Crystals of four elements: band gap and effective electron mass

Below are 11 crystals of four elements with their band gap and effective electron mass. All values were calculated with RPBE using SIESTA. All structures were relaxed with r2SCAN before these calculations.

| crystal | band gap (eV) | electron mass (mₑ) |
|---|---|---|
| Cs2V2I3Br3 (P-3m1) | 0.598 | 1.6 |
| Cs2V2I3Br3 (P-6m2) | 0.720 | 2.1 |
| Zn2Cd3HgS6 (Cm) | 1.296 | 0.1 |
| HfAl2SnO6 (P4/mmm) | 1.603 | 0.5 |
| SiGe2SnO8 (C2/c) | 1.827 | 0.3 |
| ScTa2InO8 (P2) | 3.611 | 1.4 |
| Tl6SiGeF14 (Cmmm) | 3.678 | 0.5 |
| BaSrHf2O6 (P4/mmm) | 3.720 | 0.5 |
| La2YAlO6 (P2_1) | 4.301 | 0.6 |
| LaY5Al2O12 (Cm) | 4.592 | 0.6 |
| LaY2AlO6 (Cmc2_1) | 4.620 | 0.6 |

The effective electron mass does not follow the band gap in any clear way here. The largest effective electron mass belongs to Cs2V2I3Br3 (P-6m2) and the smallest effective electron mass to Zn2Cd3HgS6.